### Minimum direct gap and lattice parameter a of crystals of the CdI2 type

We used SIESTA 5.4.2 with optB88-vdW to calculate the minimum direct gap and lattice parameter a of 6 crystals of the CdI2 type. The table shows the values. The mean atomic mass follows directly from the formula and was not calculated.

| crystal | mean atomic mass (u) | minimum direct gap (eV) | a (Å) |
|---|---|---|---|
| MgI2 | 92.7 | 3.63 | 4.208 |
| HfSe2 | 112.1 | 1.41 | 3.781 |
| ZrS2 | 51.8 | 1.38 | 3.669 |
| HfS2 | 80.9 | 1.77 | 3.634 |
| PtS2 | 86.4 | 0.74 | 3.595 |
| SnO2 | 50.2 | 1.23 | 3.263 |

The lattice parameter a ranges from 3.263 Å for SnO2 to 4.208 Å for MgI2. Crystals with a larger minimum direct gap mostly have a larger lattice parameter a as well. HfS2 and HfSe2 go against this tendency. The minimum direct gap of HfS2 is larger (1.77 eV against 1.41 eV), yet its lattice parameter a is smaller (3.634 Å against 3.781 Å).